The mean nearest-neighbour distance, Young's modulus and bulk modulus of 10 crystals of space group P-43m have been calculated with WC, using SIESTA. The results are collected in the following table.

| crystal | mean nearest-neighbour distance (Å) | Young's modulus (GPa) | bulk modulus (GPa) |
|---|---|---|---|
| Cd3PbTe4 | 2.8545 | 9 | 41.5 |
| Si3Bi4 | 2.7356 | 46 | 42.2 |
| ZnCd3Te4 | 2.7222 | 36 | 45.3 |
| Cu3AgI4 | 2.6104 | 22 | 47.4 |
| ZnCd3Se4 | 2.5382 | 48 | 58.4 |
| Si3As4 | 2.4211 | 104 | 66.2 |
| ZnCd3S4 | 2.4205 | 56 | 68.2 |
| Si7Ge | 2.3737 | 144 | 88.0 |
| ZnCd3O4 | 2.0607 | 51 | 119.0 |
| Zn3CdO4 | 2.0060 | 108 | 157.7 |

No exception is found: the order by bulk modulus is the order by mean nearest-neighbour distance turned around. The largest mean nearest-neighbour distance in the table is found for Cd3PbTe4 (2.8545 Å), the smallest for Zn3CdO4 (2.0060 Å). The mean nearest-neighbour distance is seen to rise at every step of the series ZnCd3O4 2.0607 Å, ZnCd3S4 2.4205 Å, ZnCd3Se4 2.5382 Å, ZnCd3Te4 2.7222 Å, in which a single element is replaced by the next one down its group.